## Crystals of space group Pmmm: linear thermal expansion coefficient at 300 K, transverse speed of sound, Grüneisen parameter and longitudinal speed of sound

The table below lists the linear thermal expansion coefficient at 300 K, transverse speed of sound, Grüneisen parameter and longitudinal speed of sound of 13 crystals of space group Pmmm, all calculated with PET-OMAD-S in UPET.

| crystal | linear thermal expansion at 300 K (×10⁻⁶/K) | transverse speed of sound (km/s) | Grüneisen parameter at 300 K | longitudinal speed of sound (km/s) |
|---|---|---|---|---|
| TiTaW2 | 7.0 | 1.8 | 1.78 | 4.19 |
| TaNbW2 | 6.1 | 2.0 | 1.73 | 4.40 |
| TiTaCu2 | 13.2 | 2.2 | 2.11 | 4.57 |
| TaW2Mo | 5.2 | 2.4 | 1.64 | 4.81 |
| TiTaAl2 | 8.0 | 3.1 | 1.33 | 5.47 |
| HfTaB4 | 7.0 | 4.1 | 1.76 | 6.60 |
| HfAlB4 | 7.4 | 4.4 | 1.63 | 7.37 |
| HfNbB4 | 6.6 | 4.7 | 1.67 | 7.47 |
| YZrB4 | 6.4 | 5.6 | 1.42 | 8.71 |
| Si3GeO8 | 4.4 | 6.2 | 1.15 | 10.38 |
| TiSi3O8 | 5.0 | 6.3 | 1.30 | 10.77 |
| MgScB4 | 7.8 | 6.9 | 1.37 | 10.67 |
| MgTiB4 | 6.1 | 7.1 | 1.10 | 10.81 |

When we compare the transverse speed of sound with the longitudinal speed of sound, we see that a higher transverse speed of sound usually comes with a higher longitudinal speed of sound. MgScB4 and TiSi3O8 depart from this pattern. The transverse speed of sound is higher for MgScB4 (6.9 km/s) than for TiSi3O8 (6.3 km/s), yet the longitudinal speed of sound of MgScB4, at 10.67 km/s, is lower than the 10.77 km/s found for TiSi3O8. The highest transverse speed of sound we found belongs to MgTiB4, at 7.1 km/s. The lowest belongs to TiTaW2, at 1.8 km/s. For the 6 crystals in the table that contain tantalum, the mean transverse speed of sound comes to 2.6 km/s. For all the others it is 5.9 km/s.